### Computed electron affinity and band gap for films with (110) faces

So we have 11 films with (110) faces. For each, the table shows the electron affinity and band gap, calculated with WC. The code was Quantum ESPRESSO 7.5. The geometries here were relaxed with r2SCAN first. These calculations used them as they were.

```
crystal	crystal structure	film	electron affinity (eV)	band gap (eV)
BaO2(110)	I4/mmm	16.0 Å	1.03	2.1
Li2SiO3(110)	Cmc2_1	14.0 Å	1.34	4.4
Na3BrCl2(110)	I4/mmm	11.4 Å	1.83	4.7
NaSbO2(110)	C2/c	9.2 Å	2.20	1.8
SiC(110)	zinc blende	4.6 Å, H-capped	2.64	2.6
Ta2O5(110)	C2/c	9.1 Å	3.52	3.1
AlAs(110)	zinc blende	4.0 Å	3.73	2.0
TiCoSb(110)	half-Heusler	12.5 Å	4.13	0.2
CdSnP2(110)	I-42d	8.3 Å	4.35	0.9
CdGeP2(110)	I-42d	8.1 Å	4.44	0.9
GaInS3(110)	C2/m	11.0 Å	5.33	0.2
```

The band gap and the electron affinity mostly pull in opposite directions. The crystals with the larger band gap tend to have the smaller electron affinity. The trend isn't perfect. Compare Na3BrCl2(110) with BaO2(110). Band gap: 4.7 eV and 2.1 eV. Electron affinity: 1.83 eV and 1.03 eV. So Na3BrCl2(110) has the larger band gap, but its electron affinity is larger. One more case is Ta2O5(110) against NaSbO2(110). The band gap goes 3.1 eV for Ta2O5(110) and 1.8 eV for NaSbO2(110). The electron affinity goes 3.52 eV for Ta2O5(110) and 2.20 eV for NaSbO2(110). So Ta2O5(110) has the larger band gap, but its electron affinity is larger.